Calculated band gaps of crystals that contain iodine

I ran PBE0 calculations in PySCF 2.15.1 for 10 crystals that contain iodine, and the table below gives the band gaps that came out of them. The crystal structures themselves had been relaxed beforehand with PBEsol. The column with the mean atomic mass needs no calculation, as it is fixed by the formula.

| crystal | structure | mean atomic mass (u) | band gap (eV) |
|---|---|---|---|
| K2AgI3 | P-3m1 | 94.46 | 4.05 |
| K4I3Cl | Pm-3m | 71.57 | 5.88 |
| Ca2BiI | P3m1 | 104.01 | 2.69 |
| CsSnI2Cl | Pmmm | 108.17 | 2.83 |
| AgI | wurtzite | 117.39 | 2.72 |
| K2ICl | P4/mmm | 60.14 | 6.09 |
| Li2ICl | P3m1 | 44.06 | 5.57 |
| CsPbI3 | cubic perovskite | 144.16 | 2.41 |
| Ag2ICl | P3m1 | 94.52 | 2.43 |
| KI | rock salt | 83.00 | 5.66 |

The band gap tends to move opposite to the mean atomic mass, in the sense that crystals whose mean atomic mass is higher mostly have a smaller band gap. K4I3Cl and Li2ICl go against the trend. With a mean atomic mass of 71.57 u, K4I3Cl lies above Li2ICl at 44.06 u, while its band gap is larger, at 5.88 eV against 5.57 eV. K2ICl comes out with the largest band gap in the table (6.09 eV), and CsPbI3 with the smallest band gap (2.41 eV).